Using CP2K with LDA, we calculated the electron affinity and ionisation energy of 11 films with (010) faces, and the results are collected in the table. Geometries come from an earlier relaxation with PBE.

```json
[
  {"crystal": "Cs2Rb2Se3S3(010)", "crystal structure": "Cm", "film": "8.0 Å", "electron affinity (eV)": 3.3, "ionisation energy (eV)": 4.3},
  {"crystal": "Sc2AlN3(010)", "crystal structure": "Immm", "film": "8.9 Å", "electron affinity (eV)": 3.7, "ionisation energy (eV)": 4.2},
  {"crystal": "GeSnN2(010)", "crystal structure": "Ima2", "film": "11.7 Å", "electron affinity (eV)": 4.1, "ionisation energy (eV)": 4.8},
  {"crystal": "BiSb3Te4Se2(010)", "crystal structure": "Cm", "film": "8.4 Å", "electron affinity (eV)": 4.4, "ionisation energy (eV)": 5.3},
  {"crystal": "MgZn3O4(010)", "crystal structure": "Amm2", "film": "7.9 Å", "electron affinity (eV)": 6.0, "ionisation energy (eV)": 6.1},
  {"crystal": "TiSnPb2O6(010)", "crystal structure": "Amm2", "film": "4.0 Å", "electron affinity (eV)": 4.2, "ionisation energy (eV)": 5.5},
  {"crystal": "Ag2O3(010)", "crystal structure": "Fdd2", "film": "6.5 Å", "electron affinity (eV)": 7.0, "ionisation energy (eV)": 7.1},
  {"crystal": "Bi4AsTe4I(010)", "crystal structure": "C2/m", "film": "6.5 Å", "electron affinity (eV)": 5.1, "ionisation energy (eV)": 5.1},
  {"crystal": "AlGaInBSb4(010)", "crystal structure": "Cm", "film": "6.4 Å", "electron affinity (eV)": 5.0, "ionisation energy (eV)": 5.0},
  {"crystal": "AlIn2Cu3O6(010)", "crystal structure": "C2/m", "film": "14.4 Å", "electron affinity (eV)": 4.4, "ionisation energy (eV)": 4.6},
  {"crystal": "Si2GeC(010)", "crystal structure": "Cm", "film": "8.6 Å", "electron affinity (eV)": 4.9, "ionisation energy (eV)": 5.0}
]
```

Among all entries, Ag2O3(010) shows the largest electron affinity (7.0 eV) and Cs2Rb2Se3S3(010) the smallest (3.3 eV). Sorting by electron affinity shows a tendency: the larger the electron affinity, the higher the ionisation energy, with some departures. Consider AlGaInBSb4(010) and TiSnPb2O6(010). Although the electron affinity of AlGaInBSb4(010) is larger (5.0 eV against 4.2 eV), its ionisation energy is lower: 5.0 eV against 5.5 eV. The 4 crystals that contain oxygen have a mean electron affinity of 5.4 eV, the others one of 4.4 eV.